## Change in volume per atom, distance to the site's neighbours and maximum gap near the Fermi level of indium-doped crystals

Below are change in volume per atom, distance to the site's neighbours and maximum gap near the Fermi level of 11 indium-doped crystals. All values were calculated with PBEsol in Quantum ESPRESSO.

```
crystal    crystal structure                      defect  change in volume (%)  mean distance to neighbours (Å)  max. gap near the Fermi level (eV)
ScAl2GaO6                 R3  In-doped, cell of 40 atoms                  1.39                             2.15                                 4.3
MgZnO2                Pmn2_1  In-doped, cell of 32 atoms                  2.83                             2.10                                 1.5
AlGa5P6                 P3m1  In-doped, cell of 36 atoms                  1.31                             2.51                                 1.3
MgGeAs2                I-42d  In-doped, cell of 32 atoms                  1.40                             2.61                                 0.7
Zn2GeSnO6                 R3  In-doped, cell of 40 atoms                  2.81                             2.08                                 1.2
YGa3N4                  P3m1  In-doped, cell of 32 atoms                  1.95                             2.14                                 1.4
CdS                 wurtzite  In-doped, cell of 36 atoms                  1.00                             2.54                                 0.9
ZnCdSn2O6                 R3  In-doped, cell of 40 atoms                  0.07                             2.17                                 1.2
ZnSnO3                   R3c  In-doped, cell of 40 atoms                  2.43                             2.09                                 1.0
MgO                 wurtzite  In-doped, cell of 36 atoms                  2.79                             2.13                                 2.8
Ga3AlN4                   Pm  In-doped, cell of 32 atoms                  1.97                             2.11                                 2.1
```

In-doped MgGeAs2 has the largest distance to the site's neighbours in the table, 2.61 Å, and In-doped Zn2GeSnO6 the smallest, 2.08 Å. Where the distance to the site's neighbours is larger, the change in volume per atom is usually smaller. In-doped MgGeAs2 does not fit this trend. Its distance to the site's neighbours is larger than that of In-doped ZnCdSn2O6 (2.61 Å against 2.17 Å), yet its change in volume per atom is larger (1.40 % against 0.07 %). 6 crystals here contain oxygen. Their distance to the site's neighbours averages 2.12 Å, against 2.38 Å for the others.